Calculated with LDA in the unnamed plane-wave code, the density, Young's modulus, Debye temperature and band gap of 10 crystals that contain tantalum are collected in the table below.

```
crystal              density (g/cm³)  Young's modulus (GPa)  elastic Debye temperature (K)  band gap (eV)
CsRb2TaO8 (I-42m)                5.3                  42.93                            231            3.4
Na2Li2Ta3NbO12 (R3)              6.7                 200.66                            515            3.3
LaScTaNbO8 (C2)                  6.8                 158.11                            430            3.4
Rb2TaNbO6 (P4/mmm)               7.1                 331.48                            616            1.5
LaScTa2O8 (C2)                   7.9                 149.01                            389            3.6
LuTaO4 (Pc)                     10.0                 193.38                            399            3.6
Ta2VN3 (R32)                    12.9                 628.53                            688            0.0
Ta2NbN3 (R32)                   13.2                 624.52                            664            0.0
TaN (P-62m)                     14.7                 511.56                            552            0.0
TaN (WC type)                   15.5                 648.27                            624            0.0
```

Debye temperature ranges from 231 K for CsRb2TaO8 up to 688 K for Ta2VN3. By and large, Debye temperature increases along with Young's modulus across these crystals.

One exception: LuTaO4 has the higher Young's modulus (193.38 GPa against 158.11 GPa for LaScTaNbO8), yet its Debye temperature (399 K) is lower than that of LaScTaNbO8 (430 K). For the 6 entries that contain oxygen, the mean Debye temperature comes to 430 K. For the rest it is 632 K.